Computed Poisson's ratio and Fermi velocity of crystals of space group P-4m2

Here we turn to 8 crystals of space group P-4m2. Their Poisson's ratio and Fermi velocity, as listed in the table, come from calculations with PBEsol performed in GPAW.

```
crystal  Poisson's ratio  mean Fermi velocity (×10⁵ m/s)
In2SbAs           0.3035                             9.6
In2AsP            0.2930                             9.5
GeSnPb2           0.3121                             6.8
SiPb3             0.3873                             6.4
TiVC2             0.3582                             3.7
BeCuS2            0.3336                             3.1
In2AsN            0.3532                             2.7
Co2IN             0.4437                             1.9
```

The Poisson's ratio ranges from 0.2930 for In2AsP to 0.4437 for Co2IN. Where the Fermi velocity is higher, the Poisson's ratio is usually lower.

The tendency is not without exceptions. Thus SiPb3 has a higher Fermi velocity than BeCuS2 (6.4 ×10⁵ m/s against 3.1 ×10⁵ m/s), yet its Poisson's ratio is higher: 0.3873 compared with 0.3336. Of the crystals listed, 3 contain indium. Their mean Poisson's ratio is 0.3166, against 0.3670 for the remainder.